Calculated Fermi velocity and density of states near the Fermi level for elemental crystals

We calculated the Fermi velocity and density of states near the Fermi level of 12 elemental crystals with LAK, using VASP. The table shows the results.

| crystal | structure | mean Fermi velocity (×10⁵ m/s) | DOS within 0.2 eV of the Fermi level (states/eV per atom) |
|---|---|---|---|
| Sc | fcc | 3.08 | 1.8 |
| Hf | bcc | 3.55 | 2.1 |
| W | fcc | 4.44 | 1.2 |
| Fe | fcc | 4.86 | 0.7 |
| Tc | hcp | 5.17 | 1.0 |
| Cr | bcc | 5.50 | 0.6 |
| Nb | bcc | 5.57 | 1.5 |
| Mo | hcp | 5.59 | 1.0 |
| Ir | bcc | 6.34 | 1.1 |
| K | bcc | 9.14 | 0.7 |
| Cu | fcc | 11.45 | 0.3 |
| Sn | I4_1/amd | 12.76 | 0.5 |

Crystals with a higher Fermi velocity mostly have a lower density of states near the Fermi level. The tendency does not hold for Ir and Fe. Although the Fermi velocity of Ir is higher (6.34 ×10⁵ m/s against 4.86 ×10⁵ m/s), its density of states near the Fermi level is higher (1.1 states/eV per atom against 0.7 states/eV per atom). The comparison of Nb and Tc gives one more exception. For Nb, the Fermi velocity is 5.57 ×10⁵ m/s and the density of states near the Fermi level is 1.5 states/eV per atom, while for Tc they are 5.17 ×10⁵ m/s and 1.0 states/eV per atom, so here the higher Fermi velocity comes with a density of states near the Fermi level that is higher. The density of states near the Fermi level of Hf, 2.1 states/eV per atom, is the highest value in the table, and that of Cu, 0.3 states/eV per atom, is the lowest. Cr and Nb have nearly the same Fermi velocity (5.50 ×10⁵ m/s and 5.57 ×10⁵ m/s) but clearly different densities of states near the Fermi level (0.6 states/eV per atom and 1.5 states/eV per atom).